We calculated the distance to the site's neighbours and density of states near the Fermi level of 8 point defects in crystals that contain ruthenium with HSE06 in the unnamed plane-wave code. The results are collected in the table below.

| crystal | crystal structure | defect | mean distance to neighbours (Å) | DOS within 0.4 eV of the Fermi level (states/eV per atom) |
|---|---|---|---|---|
| Sr2RuO4 | I4/mmm | Sb-doped, cell of 35 atoms | 1.95 | 0.15 |
| RuO2 | P4_2/mnm | Ag-doped, cell of 24 atoms | 2.16 | 0.31 |
| BaRuO3 | P6_3mc | 16.7% F | 2.17 | 0.22 |
| Ru2B3 | P6_3/mmc | Al-doped, cell of 40 atoms | 2.31 | 0.16 |
| Ru | hcp | 2.78% V | 2.65 | 0.63 |
| NbAlRu2 | Heusler | Sn-doped, cell of 32 atoms | 2.70 | 0.22 |
| NbRu3 | Cu3Au type | Ta-doped, cell of 32 atoms | 2.72 | 0.84 |
| AlRu | CsCl type | 3.7% As | 2.76 | 0.55 |

Crystals with a higher density of states near the Fermi level mostly have a larger distance to the site's neighbours as well. This is a tendency, not a strict rule. Ag-doped RuO2 and Al-doped Ru2B3 do not follow this tendency. Ag-doped RuO2 has the higher density of states near the Fermi level (0.31 states/eV per atom against 0.16 states/eV per atom), but its distance to the site's neighbours is smaller (2.16 Å against 2.31 Å).